Computed band gap and maximum atomic spin moment for a set of crystals that contain iron

The following table gathers calculated values of the band gap and maximum atomic spin moment for 6 crystals that contain iron. All of them come from HSE03 calculations carried out in VASP 6.6.1. Before these calculations, all structures were relaxed with PBE.

```
crystal,structure,band gap (eV),max. spin moment of an atom (μB)
FeRuBi2O6,C2/m,0.0,4.14
TiFe2PbO6,R3,2.3,4.13
HfFe2PbO6,R3,2.5,4.14
ZrFe2PbO6,R3,2.5,4.14
GaFeSb2O6,R3,2.6,4.19
Al2FeF9,P-3m1,4.9,4.40
```

In this set, no crystal exceeds Al2FeF9 in maximum atomic spin moment (4.40 μB), and none falls below TiFe2PbO6 (4.13 μB). The maximum atomic spin moment and the band gap broadly go together: where the maximum atomic spin moment is larger, the band gap is usually larger as well.

Compare FeRuBi2O6 with TiFe2PbO6. Although FeRuBi2O6 has the larger maximum atomic spin moment (4.14 μB versus 4.13 μB), its band gap of 0.0 eV is smaller than that of TiFe2PbO6, which is 2.3 eV. It is instructive to look at FeRuBi2O6 and TiFe2PbO6. Their maximum atomic spin moment hardly differs (4.14 μB, 4.13 μB), but the band gap of FeRuBi2O6 is 0.0 eV and that of TiFe2PbO6 is 2.3 eV. If we separate out the 3 crystals that contain lead, their mean maximum atomic spin moment comes to 4.14 μB, while the rest average 4.24 μB.